**Mean nearest-neighbour distance, surface energy and net spin moment per atom of films that contain neodymium**

We calculated the mean nearest-neighbour distance, surface energy and net spin moment per atom of 7 films that contain neodymium. The method was PBE, and the runs were done in VASP.

| crystal | crystal structure | film | mean nearest-neighbour distance (Å) | surface energy (J/m²) | net moment per atom (μB) |
|---|---|---|---|---|---|
| NdS(001) | rock salt | 5.8 Å | 2.855 | 0.56 | 1.91 |
| NaNdS2(11-20) | R-3m | 4.1 Å | 2.659 | 0.57 | 0.75 |
| Nd2SbO2(101) | I4/mmm | 3.8 Å | 2.421 | 0.61 | 1.17 |
| NdO(001) | rock salt | 5.0 Å | 2.421 | 0.72 | 1.92 |
| KNdO2(11-20) | R-3m | 7.2 Å | 2.348 | 0.75 | 0.75 |
| NdY(11-20) | R-3m | 3.6 Å | 3.556 | 0.96 | 2.39 |
| NdFeSi(100) | P4/nmm | 4.1 Å | 2.440 | 1.42 | 1.15 |

NdFeSi(100) has the highest surface energy here, 1.42 J/m². NdS(001) has the lowest, 0.56 J/m². For these crystals, the surface energy and the mean nearest-neighbour distance show no clear link.